The table below collects the outward shift of the neighbours and maximum shift of a host atom for 8 point defects in crystals that contain gallium, computed with MACE-MPA-0+D3(BJ) in MACE 0.3.16.

```
crystal      crystal structure                                               defect  mean outward shift of neighbours (Å)  max. shift of a host atom (Å)
Al3Ga5Se4S4               P3m1            S vacancy (site 2 of 4), cell of 47 atoms                                -0.119                          0.119
Al2GaAs2P                   Cm                   P-on-Ga antisite, cell of 36 atoms                                -0.078                          0.097
GaInN2                     R3m  N vacancy (next to 3 Ga and 1 In), cell of 27 atoms                                -0.035                          0.408
GaInO3                      Cm    Ga-on-In antisite (6-fold site), cell of 30 atoms                                -0.028                          0.298
Al2GaAsP2                 Imm2                  Al-on-Ga antisite, cell of 30 atoms                                -0.008                          0.015
AlGa2As3                 I-4m2                  Ga-on-Al antisite, cell of 30 atoms                                 0.011                          0.011
AlGa3O6                     R3           Ga vacancy (site 2 of 3), cell of 39 atoms                                 0.102                          0.207
GaIn3P4                     Cm                  In-on-Ga antisite, cell of 32 atoms                                 0.140                          0.142
```

Here the outward shift of the neighbours doesn't say much about the maximum shift of a host atom, and the two don't line up in any clear way. If we look down the outward shift of the neighbours column, the In-on-Ga antisite in GaIn3P4 has the largest outward shift of the neighbours, 0.140 Å, while the S vacancy in Al3Ga5Se4S4 has the smallest outward shift of the neighbours, -0.119 Å.